The following table gives calculated values for 11 films with (001) faces. The density of states near the Fermi level and work function were computed with LDA, and all runs were performed with CP2K. The structures used here were relaxed beforehand with PBEsol.

| crystal | crystal structure | film | DOS within 0.2 eV of the Fermi level (states/eV per atom) | work function (eV) |
|---|---|---|---|---|
| MoSi2(001) | I4/mmm | 15.7 Å | 0.26 | 4.7 |
| Y2Al3As2(001) | C2/m | 14.0 Å | 0.34 | 3.9 |
| ZnAl2(001) | Immm | 8.5 Å | 0.36 | 3.9 |
| ZrN(001) | rock salt | 9.1 Å | 0.44 | 2.6 |
| VC(001) | rock salt | 14.4 Å | 0.57 | 4.8 |
| LaMg2Ni(001) | Cmcm | 8.2 Å | 0.70 | 3.3 |
| MnGe(001) | P2_13 | 7.0 Å | 0.73 | 4.2 |
| LaAl4Co(001) | Pmma | 6.9 Å | 0.89 | 3.4 |
| LaTiGe2(001) | Cmcm | 8.3 Å | 1.08 | 3.5 |
| Mo(001) | bcc | 6.3 Å | 1.29 | 4.3 |
| TiAl(001) | C2/m | 4.3 Å | 1.47 | 4.0 |

The largest work function in the table belongs to VC(001) (4.8 eV), the smallest to ZrN(001) (2.6 eV). For these crystals, density of states near the Fermi level and work function appear to vary independently of each other. The 3 crystals that contain lanthanum have a mean work function of 3.4 eV, compared with 4.0 eV for the others.